Point defects in crystals that contain rhenium and their distance to the site's neighbours and change in volume per atom

I calculated the distance to the site's neighbours and change in volume per atom of 8 point defects in crystals that contain rhenium with PBEsol, running Quantum ESPRESSO, and set out the values in the table below.

| crystal | crystal structure | defect | mean distance to neighbours (Å) | change in volume (%) |
|---|---|---|---|---|
| KReO4 | I4_1/a | Cs-doped, cell of 24 atoms | 2.973 | 6.77 |
| Re | hcp | Mo-doped, cell of 36 atoms | 2.758 | 0.18 |
| ReTeS | F-43m | 12.5% As | 2.482 | 0.02 |
| Na3Li2ReO6 | C2 | Pb-doped, cell of 36 atoms | 2.434 | 3.41 |
| Re2C | P6_3/mmc | S-doped, cell of 24 atoms | 2.255 | 2.68 |
| ReWO6 | P4/mmm | Nb-doped, cell of 32 atoms | 1.953 | 1.52 |
| ReO3 | ReO3 type | 11.1% Ta | 1.949 | 1.23 |
| Re2MoO9 | Cmmm | 11.1% F | 1.908 | 1.07 |

Between distance to the site's neighbours and change in volume per atom the table shows no evident connection.